Here are Poisson's ratio, elastic constant C13 and elastic constant C44 for 12 crystals that contain oxygen. None of these are measured. They were calculated with MACE-MPA-0 in MACE 0.3.16.

```
crystal     structure  Poisson's ratio  C13 (GPa)  C44 (GPa)
LuScGa2O6       P-3m1           0.2968      129.4        113
NaLaTi2O6      P4/mmm           0.2839      130.3         86
SnO2           rutile           0.2905      130.1         86
LuY3O6             R3           0.3011       87.5         68
TiTaPb2O6      P4/mmm           0.3064      104.7         65
Ca2TiRuO6      P4/mmm           0.3281      119.7         56
GaCuO2          P-6m2           0.4537      129.0         40
Sr2NbPbO6      P4/mmm           0.3042       58.4         38
HfZn4SiO8         I-4           0.3765       90.4         36
LaTiSO2        P4/mmm           0.3419       76.8         26
Sc2CdSi2O8      P-3c1           0.3753       69.2         19
CaZn3O4          P3m1           0.3981       79.1         12
```

Compare Poisson's ratio and elastic constant C44. In most cases, the crystal with the higher Poisson's ratio has the lower elastic constant C44. The tendency does not hold for GaCuO2 and LaTiSO2. The Poisson's ratio is 0.4537 for GaCuO2 and 0.3419 for LaTiSO2. The elastic constant C44 is 40 GPa for GaCuO2 and 26 GPa for LaTiSO2, so higher for GaCuO2. LuScGa2O6 and LuY3O6 have nearly the same Poisson's ratio: 0.2968 and 0.3011. Their elastic constant C44 differs clearly: 113 GPa against 68 GPa.